Computed surface energy, mean nearest-neighbour distance and band gap for films that contain phosphorus

For 11 films that contain phosphorus, I calculated the surface energy, mean nearest-neighbour distance and band gap with r2SCAN+D3(BJ) as implemented in the unnamed plane-wave code. The results are collected in the following table.

```
crystal         crystal structure    film  surface energy (J/m²)  mean nearest-neighbour distance (Å)  band gap (eV)
Nb2As3P(010)                   Cm   6.7 Å                    2.0                                 2.50           0.00
RuP3(001)                     P-1  18.1 Å                    2.2                                 2.21           0.00
Cu2PS4(101)                 I-42m  13.8 Å                    0.5                                 2.10           0.00
In5AsP3N(010)                Imm2   6.1 Å                    0.9                                 2.43           0.27
Al2SbP(11-20)                 R3m  14.4 Å                    0.8                                 2.42           0.65
Al2GaAsP2(010)               Imm2   5.9 Å                    1.1                                 2.36           0.65
BaCdPF(100)                P4/nmm   6.6 Å                    0.9                                 2.55           1.01
ZnP2(100)                  Pna2_1   4.6 Å                    0.8                                 2.21           1.80
GaInP2(11-20)                P3m1   4.0 Å                    0.7                                 2.34           2.15
GaAlP2(110)                 I-42d   3.9 Å                    0.9                                 2.28           2.37
Ca2PN3(001)                  Cmce  11.2 Å                    1.5                                 1.87           2.97
```

I could not identify a clear trend linking the band gaps to the surface energies in this set. The lowest surface energy in this set is that of Cu2PS4(101) (0.5 J/m²), and the highest is that of RuP3(001) (2.2 J/m²).